## Computed mean nearest-neighbour distance, density of states near the Fermi level and formation energy for crystals that contain tin

Let me start with what is in the table: 10 crystals that contain tin and their mean nearest-neighbour distance, density of states near the Fermi level and formation energy, each value from a GPAW 26.7.0 calculation with rSCAN.

| crystal | mean nearest-neighbour distance (Å) | DOS within 0.2 eV of the Fermi level (states/eV per atom) | formation energy (eV/atom) |
|---|---|---|---|
| SnC (rock salt) | 2.3688 | 0.4 | 1.233 |
| Au2SnBi (P-6m2) | 2.8592 | 0.4 | -0.048 |
| RhSn2 (fluorite) | 2.7516 | 0.4 | -0.389 |
| LuHgSn (half-Heusler) | 2.9624 | 0.6 | -0.248 |
| TiSnH6 (Fm-3m) | 1.8354 | 0.8 | 0.322 |
| PdSn2 (fluorite) | 2.8071 | 0.4 | -0.327 |
| AgAu2Sn (P-6m2) | 2.8077 | 0.4 | 0.021 |
| CuRh2Sn (Heusler) | 2.6720 | 0.4 | -0.368 |
| NiRh2Sn (Heusler) | 2.6644 | 1.2 | -0.263 |
| LuCdSn (half-Heusler) | 2.9414 | 0.6 | -0.167 |

Nothing in the table has a mean nearest-neighbour distance above that of LuHgSn, 2.9624 Å, or below that of TiSnH6, 1.8354 Å. There is no obvious connection in this table between the mean nearest-neighbour distance of a crystal and its formation energy.